**Calculated band gap and formation energy of crystals that contain oxygen**

Using r2SCAN in GPAW, we calculated the band gap and formation energy of 10 crystals that contain oxygen, and the results are collected in the table below. The mean atomic mass needs no calculation of this kind, as it follows from the formula alone.

| crystal | structure | band gap (eV) | formation energy (eV/atom) | mean atomic mass (u) |
|---|---|---|---|---|
| BaCaZrHfO6 | Pm | 4.1 | -3.552 | 54 |
| Ba2GePbO6 | P4/mmm | 0.0 | -2.094 | 65 |
| FeRuBi2O6 | R3 | 0.0 | -1.224 | 67 |
| LaLuAl2O6 | Pm | 2.7 | -3.295 | 46 |
| ZrHfO4 | P2_1/c | 4.2 | -3.732 | 56 |
| CuSn2O3 | Cmm2 | 0.0 | -1.046 | 58 |
| Ba2Zr3SnO9 | P4/mmm | 3.5 | -3.222 | 54 |
| ZrTiPb2O6 | I4mm | 2.6 | -2.615 | 65 |
| ZrTi2GeO8 | I-42m | 3.1 | -2.995 | 32 |
| TiO2 | rutile | 2.2 | -3.292 | 27 |

- As a loose trend, the formation energy is lower in those crystals whose band gap is larger.
- One pair that breaks the pattern is Ba2Zr3SnO9 and LaLuAl2O6. Although Ba2Zr3SnO9 has a larger band gap (3.5 eV, compared with 2.7 eV for LaLuAl2O6), its formation energy is higher (-3.222 eV/atom, compared with -3.295 eV/atom).
- If the table is split in two, the 5 crystals that contain zirconium average 3.5 eV in band gap, while the remaining ones average 1.0 eV.

Calculations of this kind cannot tell us whether all of these crystals can actually be made, and some of them exist only on paper.